The rows hold 12 crystals of space group P-3m1. Their maximum atomic spin moment and degree of spin polarisation near the Fermi level are calculated values, obtained with PBEsol in Quantum ESPRESSO. The mean atomic mass was not computed. It is read off the chemical formula.

| crystal | max. spin moment of an atom (μB) | degree of spin polarisation (%) | mean atomic mass (u) |
|---|---|---|---|
| Na2CuO2 | 0.536 | 96.4 | 28 |
| Nb2CrCN2 | 2.050 | 15.8 | 46 |
| TiAl2Co3 | 0.377 | 55.0 | 46 |
| Fe2Si | 2.582 | 48.2 | 47 |
| CrFe2 | 2.025 | 18.6 | 55 |
| CoNiPd | 1.873 | 72.1 | 75 |
| NiPd | 0.854 | 75.5 | 83 |
| CrFeTe2 | 2.924 | 67.8 | 91 |
| CrCuTe2 | 3.060 | 61.7 | 93 |
| MnZnTe2 | 4.074 | 2.4 | 94 |
| CrAgTe2 | 3.130 | 60.6 | 104 |
| CrAuTe2 | 3.120 | 26.5 | 126 |

The maximum atomic spin moment of MnZnTe2 is the largest here, at 4.074 μB. That of TiAl2Co3 is the smallest, at 0.377 μB. Mean atomic mass and maximum atomic spin moment go together, as a rule. A higher mean atomic mass mostly comes with a larger maximum atomic spin moment. Compare NiPd with Nb2CrCN2. The mean atomic mass is 83 u for NiPd and 46 u for Nb2CrCN2. The maximum atomic spin moment is 0.854 μB and 2.050 μB. So NiPd has the higher mean atomic mass and yet the smaller maximum atomic spin moment. Down one group of the periodic table: CrCuTe2 3.060 μB, CrAgTe2 3.130 μB, CrAuTe2 3.120 μB. The maximum atomic spin moment does not change in one direction throughout. Split the table. The 5 crystals that contain tellurium average 3.262 μB in maximum atomic spin moment, the remaining ones 1.471 μB.